Crystals that contain gallium: band gaps

For 12 crystals that contain gallium, we calculated the band gaps with HSE06+D3(BJ), using the unnamed plane-wave code, and collect the results here. Structural relaxation was done separately, with PBEsol. Mean atomic mass is set by the formula alone and is not a calculated quantity.

| crystal | structure | mean atomic mass (u) | band gap (eV) |
|---|---|---|---|
| Ga5SbAs2P2 | Imm2 | 68.2 | 1.3 |
| Ga3In2As5 | C2 | 81.3 | 0.9 |
| Zn2GaCuS4 | I-42m | 49.0 | 2.7 |
| GdAl2GaO6 | Cm | 37.7 | 4.7 |
| Sc3GaN4 | R-3m | 32.6 | 1.6 |
| Ga3In2AsN4 | P1 | 57.0 | 1.2 |
| Al2GaIn2P5 | R3m | 50.8 | 1.9 |
| GaIn3Sb3N | Pmm2 | 99.2 | 0.0 |
| AlGa2SbP2 | Imm2 | 58.4 | 1.5 |
| ScAl2GaO6 | Cm | 26.5 | 5.7 |
| Al2GaInP4 | R3m | 45.3 | 1.9 |
| Ga3In2N5 | C2 | 50.9 | 1.8 |

On the whole, entries whose mean atomic mass is higher show a smaller band gap. Zn2GaCuS4 runs against this trend: its mean atomic mass is higher than that of Sc3GaN4 (49.0 u against 32.6 u), yet its band gap, at 2.7 eV, is larger than the 1.6 eV of Sc3GaN4.